**Crystals that contain magnesium with their computed elastic constant C13 and density**

For 8 crystals that contain magnesium, the table gives the elastic constant C13 and density. These are calculated values, obtained with MACE-MPA-0 in MACE.

```
crystal,C13 (GPa),density (g/cm³)
MgIr4O8 (R3m),85,9.27
Mg2ZnCdO4 (P4/mmm),108,5.46
MgRuO3 (R3c),134,5.42
MgCdO2 (R3m),65,4.82
Li2Mg4CoAu (R-3m),20,4.50
Mg4CdTe5 (R3m),23,4.05
Mg2ZnHgS4 (I-42m),50,3.95
Mg3Cd3SeS5 (P3m1),34,3.53
```

The highest density in the table belongs to MgIr4O8, at 9.27 g/cm³. At the other end, Mg3Cd3SeS5 has the lowest density, at 3.53 g/cm³. As a rough rule in this set, the higher the elastic constant C13, the higher the density, with some pairs breaking the pattern.

Compare MgRuO3 with MgIr4O8. The elastic constant C13 is 134 GPa for MgRuO3 and 85 GPa for MgIr4O8, so MgRuO3 has the higher elastic constant C13. Even so, its density is lower: 5.42 g/cm³ against 9.27 g/cm³. If you separate out the 4 crystals that contain oxygen, their mean density comes to 6.24 g/cm³. The remaining crystals have a mean of 4.01 g/cm³.